# Table of formation energies: crystals that contain gallium

We calculated the formation energies of 15 crystals that contain gallium with PBEsol in VASP and give the results in the table. Mean atomic masses are given for comparison. They follow from the formula and are not an output of the calculations.

```
crystal          structure  mean atomic mass (u)  formation energy (eV/atom)
Ga4InSbN4              R3m                    57                       -0.23
Ga4InP5                R3m                    55                       -0.34
NaLi5ZnGa2              Cm                    29                       -0.12
TaGaN2                P3m1                    70                       -0.56
GaCd4CuO6             P2/m                    57                       -1.06
GaIn2AuP4             Pmm2                    78                       -0.08
Ga6CoCu              P-6m2                    68                       -0.04
Mg14GaW               Amm2                    37                        0.14
Rb2GaAuBr6           Fm-3m                    92                       -1.12
Al3GaSbAs3            Imm2                    62                       -0.30
GaInAsP               Ima2                    73                       -0.24
Al3Ga2In4Sb3As6         Cm                    83                       -0.18
Sc6GaN7               R-3m                    31                       -1.81
GaSbP2                P3m1                    63                        0.03
Ga3As2P             P6_3mc                    65                       -0.32
```

There is no clear connection here between the formation energy and the mean atomic mass. Split by whether they contain nitrogen, the crystals give mean formation energies of -0.87 eV/atom (the 3 that do) and -0.30 eV/atom (the rest).